## Tabulated defect formation energy, outward shift of the neighbours and maximum shift of a host atom for point defects in crystals that contain indium

The following table gives the calculated defect formation energy, outward shift of the neighbours and maximum shift of a host atom of 9 point defects in crystals that contain indium. The calculations were carried out with MACE-MPA-0 in MACE.

```
crystal      crystal structure                                                                          defect  defect formation energy (eV)  mean outward shift of neighbours (Å)  max. shift of a host atom (Å)
Y2InCu                  P4/mmm                                             Cu-on-In antisite, cell of 32 atoms                           0.4                                 -0.11                            0.1
AlInO3                     R3c                                                    In vacancy, cell of 39 atoms                           6.7                                  0.12                            0.2
GaInSbP                    R3m  Ga-on-In antisite, −0.75% biaxial strain in the (0001) plane, cell of 28 atoms                          -0.2                                 -0.13                            0.1
AlGaIn2N4                   Pm                                             In-on-Ga antisite, cell of 32 atoms                           1.3                                  0.17                            0.2
In2SiGeO7                   Cm                                       O vacancy (site 4 of 5), cell of 32 atoms                           5.2                                  0.03                            0.2
MgAlInO4                   R3m                                             Mg-on-Al antisite, cell of 28 atoms                           1.5                                  0.12                            0.1
Al3In4Sb7                   Cm                                      Al vacancy (site 1 of 3), cell of 41 atoms                           1.3                                 -0.22                            0.3
Ga3In2Sb2P3                R3m                      P-on-Sb antisite (next to 3 Ga and 1 In), cell of 30 atoms                          -0.6                                 -0.23                            0.4
Al3InN4                   P3m1                                             Al-on-In antisite, cell of 32 atoms                          -3.4                                 -0.19                            0.3
```

As a rule, though not without exceptions, the crystals with the higher defect formation energies are also those with the larger outward shifts of the neighbours. The tendency does not hold for the O vacancy in In2SiGeO7 and the In-on-Ga antisite in AlGaIn2N4. Here the O vacancy in In2SiGeO7 has the higher defect formation energy (5.2 eV, against 1.3 eV for the In-on-Ga antisite in AlGaIn2N4), but its outward shift of the neighbours, 0.03 Å, is smaller than the 0.17 Å found for the In-on-Ga antisite in AlGaIn2N4.

Among the crystals listed, the In vacancy in AlInO3 has the highest defect formation energy, at 6.7 eV, whereas the lowest defect formation energy, -3.4 eV, belongs to the Al-on-In antisite in Al3InN4. The 3 crystals that contain oxygen have a mean defect formation energy of 4.5 eV, while the mean for the remaining crystals is -0.2 eV.